## Films with (11-20) faces that contain nitrogen and their calculated mean nearest-neighbour distance and surface energy

For 8 films with (11-20) faces that contain nitrogen we calculated the mean nearest-neighbour distance and surface energy with PET-OMat-S, using UPET, and the results are collected in the table below.

| crystal | crystal structure | film | mean nearest-neighbour distance (Å) | surface energy (J/m²) |
|---|---|---|---|---|
| WN2(11-20) | P6_3/mmc | 7.3 Å | 1.59 | 3.19 |
| Ru2N(11-20) | R-3m | 5.4 Å | 1.89 | 0.88 |
| InAlN2(11-20) | P3m1 | 6.6 Å | 1.91 | 1.35 |
| ZrTiN2(11-20) | P-6m2 | 7.6 Å | 2.08 | 2.08 |
| HgSnN2(11-20) | P3m1 | 7.1 Å | 2.08 | 0.66 |
| AlInSbN(11-20) | P3m1 | 7.8 Å | 2.12 | 0.14 |
| Al2Ga3P4N(11-20) | R3m | 5.6 Å | 2.21 | 0.73 |
| Sr2N(11-20) | R-3m | 3.8 Å | 2.37 | 0.30 |

The mean nearest-neighbour distance tends to run against the surface energy, being smaller for most crystals whose surface energy is higher. ZrTiN2(11-20) and Ru2N(11-20) run against this tendency. Although the surface energy of ZrTiN2(11-20) is higher, 2.08 J/m² as against 0.88 J/m², its mean nearest-neighbour distance (2.08 Å) is larger than that of Ru2N(11-20) (1.89 Å).